**Computed ionisation energy, electron affinity and minimum direct gap for a set of single layers**

Listed below are 9 single layers with their ionisation energy, electron affinity and minimum direct gap, calculated in GPAW at the RPBE+D3 level. The crystal structures were relaxed beforehand with PBE+D3(BJ).

\begin{tabular}{lrrr}
\hline
crystal & ionisation energy (eV) & electron affinity (eV) & minimum direct gap (eV) \\
\hline
BiSbS3 & 5.547 & 4.0 & 1.6 \\
Sb2Te3 & 4.806 & 4.0 & 0.9 \\
SbBr3 & 6.319 & 3.8 & 2.7 \\
BiSbTe3 & 4.798 & 3.9 & 1.1 \\
Sb2S3 & 5.877 & 4.5 & 1.4 \\
BiSb3Te4Se2 & 4.724 & 3.9 & 1.1 \\
SnS2 & 6.702 & 5.0 & 1.9 \\
MgZnCl4 & 7.836 & 3.1 & 4.8 \\
Sb2Se3 & 4.869 & 4.0 & 0.9 \\
\hline
\end{tabular}

The ionisation energy is highest for MgZnCl4, at 7.836 eV, and lowest for BiSb3Te4Se2, at 4.724 eV. Across the table, the ionisation energy mostly increases with the minimum direct gap.

The tendency does not hold for BiSbTe3 compared with Sb2Se3. Although the minimum direct gap of BiSbTe3 is larger, at 1.1 eV against 0.9 eV, its ionisation energy of 4.798 eV is lower than the 4.869 eV of Sb2Se3. Likewise, BiSb3Te4Se2 has a larger minimum direct gap than Sb2Te3 (1.1 eV against 0.9 eV) and still shows a lower ionisation energy (4.724 eV against 4.806 eV).